# Maximum shift of a host atom, outward shift of the neighbours and defect formation energy of point defects in crystals that contain ruthenium

Here are the calculated maximum shift of a host atom, outward shift of the neighbours and defect formation energy of 16 point defects in crystals that contain ruthenium. Method: PBE, run in the unnamed plane-wave code.

```
crystal,crystal structure,defect,max. shift of a host atom (Å),mean outward shift of neighbours (Å),defect formation energy (eV)
TiIr2RuO8,Pmmm,"Ru-on-Ir antisite (site 2 of 2), cell of 24 atoms",0.022,-0.006,-0.739
Ba2Sr2RuMoO8,Amm2,"Ba vacancy (site 1 of 2), cell of 27 atoms",0.184,0.057,4.438
TaRuSb,half-Heusler,"Ru-on-Sb antisite, cell of 24 atoms",0.064,-0.064,3.743
BaCuRuAs2,I-4m2,"Ru-on-Cu antisite, cell of 25 atoms",0.051,-0.022,-0.903
Ru6WMo,Amm2,"Ru-on-W antisite, −4.5% biaxial strain in the (11-20) plane, cell of 32 atoms",0.030,-0.016,-0.079
PtRu5,P-6m2,"Ru vacancy (site 3 of 3), +1.5% biaxial strain in the (0001) plane, cell of 23 atoms",0.067,-0.032,3.117
K2RuMoO6,P4/mmm,"K vacancy, cell of 29 atoms",0.040,-0.001,2.791
Ru2SiGe,P2_1,"Si vacancy, cell of 31 atoms",0.135,-0.035,2.898
MgRuSn4,I4/mcm,"Ru vacancy, cell of 23 atoms",0.047,-0.018,1.994
Pt3Ru5,Pmm2,"Ru vacancy (site 1 of 5), cell of 31 atoms",0.060,-0.014,1.737
NiRu3,P-6m2,"Ru-on-Ni antisite, +1% biaxial strain in the (0001) plane, cell of 36 atoms",0.018,0.008,0.112
LuRu2Si2,I4/mmm,"Ru-on-Lu antisite, cell of 25 atoms",0.078,-0.006,4.024
TiRuO4,P-42_1m,"O vacancy (next to 2 Ru and 1 Ti), cell of 23 atoms",0.302,0.211,3.564
Ru2SbP,Pmn2_1,"P vacancy, cell of 31 atoms",0.232,0.121,3.176
PtRu2,Immm,"Ru-on-Pt antisite, cell of 27 atoms",0.045,-0.038,0.213
ZrRuO4,Cmmm,"Ru vacancy, cell of 23 atoms",0.328,0.223,3.820
```

The highest defect formation energy is found for the Ba vacancy in Ba2Sr2RuMoO8 (4.438 eV), the lowest defect formation energy for the Ru-on-Cu antisite in BaCuRuAs2 (-0.903 eV). Where the defect formation energy is higher, the maximum shift of a host atom is usually larger too. Not all crystals follow this. The Ru-on-Sb antisite in TaRuSb has a higher defect formation energy than the Si vacancy in Ru2SiGe, 3.743 eV against 2.898 eV. Its maximum shift of a host atom, 0.064 Å, is still smaller than the 0.135 Å of the Si vacancy in Ru2SiGe.